### Survey of density and volume per atom in crystals of the NiAs type

For this screening we calculated the density and volume per atom of 12 crystals of the NiAs type using PBE as implemented in VASP, and the results are collected in the table. One column, the mean atomic mass, is simply worked out from the formula rather than calculated.

```
crystal	density (g/cm³)	volume per atom (Å³)	mean atomic mass (u)
PtPb	14.44	23.1	201.14
WBi	13.65	23.9	196.41
WSe	13.18	16.6	131.41
PtS	11.19	16.9	113.57
MoGe	8.70	16.1	84.29
GaMo	8.04	17.1	82.84
CuI	6.62	23.9	95.22
SnSe	5.81	28.2	98.84
GeBr	4.51	28.1	76.27
KI	2.94	46.9	83.00
NaCl	2.10	23.1	29.22
NaAl	1.41	29.5	24.99
```

At the top of the range, the density of PtPb is highest, at 14.44 g/cm³. At the bottom sits NaAl, with 1.41 g/cm³. There is a general tendency for a higher density to come with a higher mean atomic mass, with some exceptions. Compare SnSe with MoGe: the mean atomic mass is higher for SnSe (98.84 u against 84.29 u), while the density is lower (5.81 g/cm³ against 8.70 g/cm³). SnSe falls behind MoGe in density because its atoms take up more space, 28.2 Å³ per atom compared with 16.1 Å³. That more than makes up for their greater mass. A nearly equal mean atomic mass, 84.29 u for MoGe and 83.00 u for KI, does not mean a similar density: here it is 8.70 g/cm³ against 2.94 g/cm³.